The entries in the table are the mean nearest-neighbour distance, Fermi velocity, density of states near the Fermi level and density of 11 crystals of two elements, computed with MS-PBEl in VASP.

```json
[
  {"crystal": "MnSi", "structure": "CsCl type", "mean nearest-neighbour distance (Å)": 2.398, "mean Fermi velocity (×10⁵ m/s)": 4.0, "DOS within 0.2 eV of the Fermi level (states/eV per atom)": 1.0, "density (g/cm³)": 6.492},
  {"crystal": "NbS", "structure": "rock salt", "mean nearest-neighbour distance (Å)": 2.516, "mean Fermi velocity (×10⁵ m/s)": 7.2, "DOS within 0.2 eV of the Fermi level (states/eV per atom)": 0.9, "density (g/cm³)": 6.517},
  {"crystal": "PtMo", "structure": "Pmma", "mean nearest-neighbour distance (Å)": 2.717, "mean Fermi velocity (×10⁵ m/s)": 4.0, "DOS within 0.2 eV of the Fermi level (states/eV per atom)": 0.7, "density (g/cm³)": 16.191},
  {"crystal": "Ni3Si", "structure": "Cu3Au type", "mean nearest-neighbour distance (Å)": 2.448, "mean Fermi velocity (×10⁵ m/s)": 1.6, "DOS within 0.2 eV of the Fermi level (states/eV per atom)": 0.6, "density (g/cm³)": 8.166},
  {"crystal": "NbS", "structure": "I4_1md", "mean nearest-neighbour distance (Å)": 2.508, "mean Fermi velocity (×10⁵ m/s)": 4.8, "DOS within 0.2 eV of the Fermi level (states/eV per atom)": 0.5, "density (g/cm³)": 6.704},
  {"crystal": "TiN", "structure": "P6_3/mmc", "mean nearest-neighbour distance (Å)": 2.030, "mean Fermi velocity (×10⁵ m/s)": 4.9, "DOS within 0.2 eV of the Fermi level (states/eV per atom)": 0.5, "density (g/cm³)": 4.546},
  {"crystal": "BAs", "structure": "rock salt", "mean nearest-neighbour distance (Å)": 2.293, "mean Fermi velocity (×10⁵ m/s)": 12.8, "DOS within 0.2 eV of the Fermi level (states/eV per atom)": 0.4, "density (g/cm³)": 5.901},
  {"crystal": "AlPt", "structure": "CsCl type", "mean nearest-neighbour distance (Å)": 2.652, "mean Fermi velocity (×10⁵ m/s)": 9.5, "DOS within 0.2 eV of the Fermi level (states/eV per atom)": 0.3, "density (g/cm³)": 12.840},
  {"crystal": "CuAu3", "structure": "Pmm2", "mean nearest-neighbour distance (Å)": 2.765, "mean Fermi velocity (×10⁵ m/s)": 10.6, "DOS within 0.2 eV of the Fermi level (states/eV per atom)": 0.3, "density (g/cm³)": 17.125},
  {"crystal": "NbAu2", "structure": "P6/mmm", "mean nearest-neighbour distance (Å)": 2.691, "mean Fermi velocity (×10⁵ m/s)": 6.7, "DOS within 0.2 eV of the Fermi level (states/eV per atom)": 0.3, "density (g/cm³)": 15.978},
  {"crystal": "AlCu", "structure": "P4/mmm", "mean nearest-neighbour distance (Å)": 2.577, "mean Fermi velocity (×10⁵ m/s)": 9.5, "DOS within 0.2 eV of the Fermi level (states/eV per atom)": 0.3, "density (g/cm³)": 5.733}
]
```

If the crystals are compared in pairs, the one with the larger mean nearest-neighbour distance mostly has the higher density too. AlCu and Ni3Si go against this trend. AlCu has the larger mean nearest-neighbour distance of the two (2.577 Å against 2.448 Å), yet its density, 5.733 g/cm³, is lower than that of Ni3Si, 8.166 g/cm³. The largest mean nearest-neighbour distance in the table belongs to CuAu3 (2.765 Å), the smallest to TiN (2.030 Å).